None of the numbers below were measured. The Fermi velocity and density of states near the Fermi level of these 10 crystals of three elements were calculated with PBE in Elk 10.4.9. The mean atomic mass is not a calculated result. It follows directly from each crystal's formula.

| crystal | mean atomic mass (u) | mean Fermi velocity (×10⁵ m/s) | DOS within 0.2 eV of the Fermi level (states/eV per atom) |
|---|---|---|---|
| Ta2VOs (Heusler) | 150.77 | 4.5 | 0.6 |
| ScTlGe (half-Heusler) | 107.32 | 4.2 | 0.9 |
| LaNiAg (P-6m2) | 101.82 | 3.5 | 0.7 |
| AlRu2Mo (Heusler) | 81.27 | 2.4 | 1.0 |
| Ga2TeS (R-3m) | 74.78 | 8.0 | 0.5 |
| MgCuSn (half-Heusler) | 68.85 | 9.9 | 0.3 |
| AlCu2Ag (F-43m) | 65.49 | 12.1 | 0.3 |
| CdCuS2 (P-4m2) | 60.02 | 2.9 | 0.8 |
| Al2NiRu (P4/mmm) | 53.43 | 5.2 | 0.4 |
| YHF (half-Heusler) | 36.30 | 4.3 | 0.4 |

A higher density of states near the Fermi level mostly comes with a lower Fermi velocity. The trend does not hold for Ga2TeS and YHF. With 0.5 states/eV per atom against 0.4 states/eV per atom, Ga2TeS is the one whose density of states near the Fermi level is higher, but its Fermi velocity is higher (8.0 ×10⁵ m/s against 4.3 ×10⁵ m/s).